The table below holds distance to the site's neighbours and change in volume per atom for 15 point defects in crystals that contain iron. All values were calculated with CHGNet 0.3.0 using the chgnet package.

| crystal | crystal structure | defect | mean distance to neighbours (Å) | change in volume (%) |
|---|---|---|---|---|
| BaFe2As2 | I4/mmm | Ca-doped, cell of 25 atoms | 3.695 | -2.021 |
| FePt3 | P4/mmm | Au-doped, cell of 32 atoms | 2.795 | 0.682 |
| GaFeCo2 | Heusler | Sn-doped, cell of 32 atoms | 2.594 | 1.872 |
| GaFe3 | Cu3Au type | Zn-doped, cell of 32 atoms | 2.568 | 0.066 |
| FeCo2Si | Heusler | Zn-doped, cell of 32 atoms | 2.538 | 0.612 |
| FeNi | P4/mmm | 6.25% Cu | 2.534 | 0.364 |
| Fe | bcc | 12.5% Zn | 2.492 | 3.182 |
| FeCo | P-3m1 | 25% Ni, +1.5% biaxial strain in the (0001) plane | 2.490 | 0.299 |
| FeGe | P6/mmm | 5.56% Si | 2.474 | -0.681 |
| BaFe2S4 | P6_322 | Zn-doped, cell of 28 atoms | 2.329 | 3.323 |
| InFeO3 | R32 | Mn-doped, cell of 40 atoms | 2.137 | 0.274 |
| FeBO3 | R-3c | Mn-doped, cell of 40 atoms | 2.092 | 0.419 |
| Fe8CN | Fm-3m | 12.5% Ni | 1.844 | -1.150 |
| SrFeNO2 | P4/mmm | 16.7% C | 1.801 | 0.482 |
| AlFe2B2 | Cmmm | 25% N | 1.546 | 4.886 |

In this set, change in volume per atom does not follow distance to the site's neighbours in any clear way. Mean distance to the site's neighbours: 2.010 Å for the 3 crystals that contain oxygen, 2.492 Å for the others.